Table of band gap and energy above the bulk for sheets that contain selenium

rVV10 calculations in Quantum ESPRESSO gave the band gap and energy above the bulk listed here for 8 sheets that contain selenium.

\begin{tabular}{lrrr}
\hline
crystal & form & band gap (eV) & energy above the bulk (J/m²) \\
\hline
Sc2TeSe2 & 2 layers & 1.0 & 0.342 \\
Cd2AsPSe6 & 2 layers & 0.8 & 0.379 \\
TiSnSe4 & single layer & 0.0 & 0.412 \\
MoSe2 & 4 layers & 0.9 & 0.491 \\
WTeSe & single layer & 1.3 & 0.505 \\
Ge2SeS & 3 layers & 1.1 & 0.563 \\
CdGeSe3 & single layer & 0.0 & 0.586 \\
GeSb2Te2Se2 & single layer & 0.4 & 0.602 \\
\hline
\end{tabular}

There is no clear link between band gap and energy above the bulk here.